**Table of crystals that contain aluminium with elastic constant C11, elastic constant C33, elastic constant C44 and maximum zone-centre phonon frequency without LO shift**

The table lists elastic constant C11, elastic constant C33, elastic constant C44 and maximum zone-centre phonon frequency without LO shift for 14 crystals that contain aluminium. We compute all values with PBE in CP2K 2026.2.

```
crystal           C11 (GPa)  C33 (GPa)  C44 (GPa)  max. phonon at Γ, no LO shift (cm⁻¹)
AlTlSeS (P4/mmm)         89         52         18                                195.14
TiAl (P4/mmm)           194        166        111                                296.82
NbAl (P4/mmm)           302        210        101                                300.69
InAlSb2 (P-4m2)          80         64         30                                301.34
VAl (P4/mmm)            309        236        120                                323.56
TaAl6W (P4/mmm)         145        170         98                                344.28
Al3SbAs2 (P3m1)         111        122         31                                357.39
Al2InSbP2 (P3m1)        112        124         29                                414.71
AlP (wurtzite)          151        171         39                                428.31
Y2ScAlN4 (P-42m)        172        139         54                                593.67
Al2GaP2N (P3m1)         158        223         49                                646.21
ScAlInN3 (P3m1)         375        416        102                                647.89
AlInO3 (R32)            328        280         75                                656.16
ScAlO3 (R32)            360        312         96                                667.27
```

Among these crystals, ScAlO3 shows the highest maximum zone-centre phonon frequency without LO shift (667.27 cm⁻¹), while AlTlSeS shows the lowest (195.14 cm⁻¹). The table shows the maximum zone-centre phonon frequency without LO shift mostly following the elastic constant C33: higher elastic constant C33, higher maximum zone-centre phonon frequency without LO shift. Not every pair follows the pattern. For NbAl and Al2InSbP2, the elastic constants C33 are 210 GPa and 124 GPa, so NbAl has the higher elastic constant C33, yet the maximum zone-centre phonon frequencies without LO shift are 300.69 cm⁻¹ and 414.71 cm⁻¹, and the maximum zone-centre phonon frequency without LO shift of NbAl is the lower one. Averaged over the 3 crystals that contain scandium, the maximum zone-centre phonon frequency without LO shift is 636.28 cm⁻¹, against 387.69 cm⁻¹ for the rest. Some of these crystals exist only on paper, and calculations like these do not show which of them can be made.